Using Quantum ESPRESSO 7.5 with LDA, we calculated the density of states near the Fermi level and substitution energy for 6 gallium-doped crystals. The table shows what came out.

| crystal | crystal structure | defect | DOS within 0.4 eV of the Fermi level (states/eV per atom) | substitution energy (eV) |
|---|---|---|---|---|
| SiGe2C | R3m | Ga-doped, cell of 28 atoms | 0.166 | 0.1 |
| Ge | Ia-3 | Ga-doped, cell of 32 atoms | 0.180 | −0.1 |
| Ta3AlC2 | P6_3/mmc | Ga-doped, cell of 48 atoms | 0.201 | 0.0 |
| LiInTeO | Pmm2 | Ga-doped, cell of 32 atoms | 0.212 | −0.5 |
| PdPtSi2 | Pmn2_1 | Ga-doped, cell of 32 atoms | 0.250 | −0.3 |
| Ti3Hg | Cu3Au type | Ga-doped, cell of 32 atoms | 1.259 | −1.0 |

As a rule of thumb for this table, the substitution energy is lower in crystals whose density of states near the Fermi level is higher. Ga-doped Ta3AlC2 and Ga-doped Ge go against this. Although Ga-doped Ta3AlC2 has the higher density of states near the Fermi level of the two, 0.201 states/eV per atom against 0.180 states/eV per atom, its substitution energy is higher, 0.0 eV against −0.1 eV. Ga-doped SiGe2C has the highest substitution energy here, 0.1 eV, while Ga-doped Ti3Hg has the lowest substitution energy, −1.0 eV.

The defects considered here are neutral, with energies given for atoms exchanged with the pure elements.